Density and volume per atom computed for crystals of three elements

Calculations with MACE-MPA-0 in MACE 0.3.16 give the density and volume per atom of the 9 crystals of three elements shown in the table. The mean atomic mass column is derived from the formula of each crystal, not calculated.

| crystal | structure | density (g/cm³) | volume per atom (Å³) | mean atomic mass (u) |
|---|---|---|---|---|
| HfW2N3 | I4/mmm | 14.7 | 11.08 | 98.03 |
| Li6CoPb2 | P-62m | 5.0 | 19.10 | 57.22 |
| Zn5SeS4 | Cm | 4.2 | 20.87 | 53.41 |
| YNbO4 | I4_1/a | 5.2 | 12.97 | 40.97 |
| ScGa2N3 | Cm | 5.0 | 12.54 | 37.74 |
| Ga3AlN4 | P3m1 | 5.3 | 11.44 | 36.52 |
| TaSi4C5 | Cm | 5.2 | 11.33 | 35.33 |
| SiGeO4 | P321 | 2.6 | 17.36 | 27.45 |
| Al5P3N2 | Imm2 | 2.7 | 15.84 | 25.58 |

As a rule, though not without exception, a crystal with a higher density has a smaller volume per atom. An exception: Li6CoPb2 has a higher density than Al5P3N2 (5.0 g/cm³ and 2.7 g/cm³), but the volume per atom of Li6CoPb2, 19.10 Å³, is larger than that of Al5P3N2, 15.84 Å³. Li6CoPb2 is denser than Al5P3N2 even though its atoms take up more room. The reason is the mean atomic mass, 57.22 u for Li6CoPb2 and 25.58 u for Al5P3N2. Since density is mass over volume per atom, the heavier atoms decide the comparison. Reading down the volume per atom column, the largest value is that of Zn5SeS4, 20.87 Å³, and the smallest value is that of HfW2N3, 11.08 Å³.